Table of volume per atom, density and elastic constant C33 for crystals that contain oxygen

The table lists the volume per atom, density and elastic constant C33 of 11 crystals that contain oxygen. I calculated all values with SevenNet-l3i5+D3(BJ) in SevenNet 0.13.0.

```
crystal	structure	volume per atom (Å³)	density (g/cm³)	C33 (GPa)
LaAl2BiO6	P4/mmm	10.796	7.66	340
Ca2TiMnO6	P4/mmm	11.107	4.17	300
TeCO	R3m	26.489	3.25	155
Y3AlO6	R3	12.729	5.08	163
Ba2HgB2O6	R-3m	14.421	6.21	88
ZnO	P4_2/mnm	12.708	5.32	216
NaYSn2O6	P4/mmm	13.006	5.69	314
Al3InO6	R3	9.551	5.07	340
Sc2AlBiO6	P-6m2	12.855	5.45	202
Li2TaNbO6	R-3	10.779	5.91	247
Ba2SrNb2O8	R-3m	17.204	5.02	188
```

For NaYSn2O6 the elastic constant C33 is 314 GPa and for Sc2AlBiO6 it is 202 GPa, a clear difference, even though their volume per atom values, 13.006 Å³ and 12.855 Å³, are nearly the same. Crystals with a larger volume per atom mostly have a lower elastic constant C33. Against this trend, NaYSn2O6 has an elastic constant C33 of 314 GPa, which is higher than the 216 GPa of ZnO, although its volume per atom of 13.006 Å³ is larger than the 12.708 Å³ of ZnO.